### Films that contain tungsten compared by surface energy and mean nearest-neighbour distance

The following table collects calculated surface energy and mean nearest-neighbour distance for 14 films that contain tungsten. We obtain them with PBEsol in the unnamed code.

| crystal | crystal structure | film | surface energy (J/m²) | mean nearest-neighbour distance (Å) |
|---|---|---|---|---|
| TaNb2WO8(010) | Cmm2 | 3.5 Å | 1.4 | 1.953 |
| WN(11-20) | WC type | 9.9 Å | 2.1 | 2.134 |
| W3Si4Ge2(100) | C2/m | 6.0 Å | 2.7 | 2.425 |
| W2MoSi5Ge(010) | Cm | 4.6 Å | 2.3 | 2.505 |
| W2Si3Ge(010) | Cmmm | 4.0 Å | 2.4 | 2.509 |
| WSiGe(0001) | P3_212 | 6.7 Å | 1.9 | 2.528 |
| Al4CuW(110) | Cmme | 6.7 Å | 1.6 | 2.532 |
| W3Mo(010) | Cmmm | 4.5 Å | 3.3 | 2.583 |
| WMo8(101) | I4/mmm | 8.9 Å | 3.6 | 2.606 |
| TaW6(001) | C2/m | 7.0 Å | 4.1 | 2.618 |
| Ir3W(10-11) | P6_3/mmc | 9.7 Å | 3.7 | 2.625 |
| Nb5W2(100) | I4/mmm | 6.4 Å | 3.3 | 2.654 |
| W3Mo2(110) | I4/mmm | 6.7 Å | 3.5 | 2.658 |
| Nb2W(001) | I4/mmm | 19.4 Å | 2.8 | 2.749 |

- The surface energy and the mean nearest-neighbour distance tend to rise together: a higher surface energy usually comes with a larger mean nearest-neighbour distance.
- The tendency does not hold for W3Si4Ge2(100) and Al4CuW(110). Although W3Si4Ge2(100) has a higher surface energy (2.7 J/m² against 1.6 J/m²), its mean nearest-neighbour distance is smaller than that of Al4CuW(110) (2.425 Å against 2.532 Å).
- WMo8(101) and Nb2W(001) also break the tendency: WMo8(101) has the higher surface energy, 3.6 J/m² against 2.8 J/m², but its mean nearest-neighbour distance of 2.606 Å is smaller than the 2.749 Å of Nb2W(001).
- The surface energy ranges from 1.4 J/m² for TaNb2WO8(010) to 4.1 J/m² for TaW6(001).